For 7 crystals of three elements I calculated the elastic constant C11 and estimated Vickers hardness with PBE, using Quantum ESPRESSO 7.5, and the following table sets out the results. The column with the mean atomic mass needs no calculation, since the formula already fixes it.

```
crystal,C11 (GPa),estimated Vickers hardness (GPa),mean atomic mass (u)
InAlSb2 (P-4m2),79.05,3.6,96
AlGa2Sb3 (I-4m2),90.31,4.4,89
GaInP2 (P-4m2),124.47,5.9,62
Al3P2N (I-4m2),196.64,8.5,26
SiSnC2 (I-42d),284.07,19.1,43
Si5GeC4 (I-4),323.25,21.1,26
AlGa2N3 (P3m1),356.44,16.2,35
```

Broadly, I see elastic constant C11 and estimated Vickers hardness rising and falling together here, in the sense that a higher elastic constant C11 tends to come with a higher estimated Vickers hardness. Not every pair fits. For AlGa2N3 and SiSnC2 the elastic constant C11 is 356.44 GPa and 284.07 GPa, the estimated Vickers hardness 16.2 GPa and 19.1 GPa, so AlGa2N3 has the lower estimated Vickers hardness in spite of its higher elastic constant C11. The elastic constant C11 ranges from 79.05 GPa for InAlSb2 up to 356.44 GPa for AlGa2N3.